Calculated values only: elastic constant C44 and maximum zone-centre phonon frequency without LO shift of 12 crystals of three elements, obtained with MACE at the MACE-MPA-0 level.

| crystal | C44 (GPa) | max. phonon at Γ, no LO shift (cm⁻¹) |
|---|---|---|
| ScBN2 (P4/mmm) | 107.7 | 595.0 |
| InCo4Bi (P-6m2) | 16.8 | 229.7 |
| Cr2AlSi (P6_3/mmc) | 42.9 | 246.3 |
| CeGd2O3 (I-4m2) | 28.2 | 220.7 |
| VHI (P6_3/mmc) | 1.8 | 1985.7 |
| Hf3Nb3Si2 (R32) | 83.2 | 211.5 |
| AlCoNi (half-Heusler) | 20.4 | 290.6 |
| Nb2Cd3Bi4 (P-43m) | 8.9 | 137.2 |
| Mg6Te5Se (P3m1) | 10.5 | 275.2 |
| Sc2PI3 (P4/mmm) | 16.1 | 232.9 |
| Li2MgPb (P6_3/mmc) | 13.3 | 352.2 |
| Fe2PdIr (P4/mmm) | 103.2 | 230.7 |

Between Nb2Cd3Bi4 (137.2 cm⁻¹) and VHI (1985.7 cm⁻¹) lies the whole spread of maximum zone-centre phonon frequency without LO shift in this table. No clear relation between maximum zone-centre phonon frequency without LO shift and elastic constant C44 shows up in this table.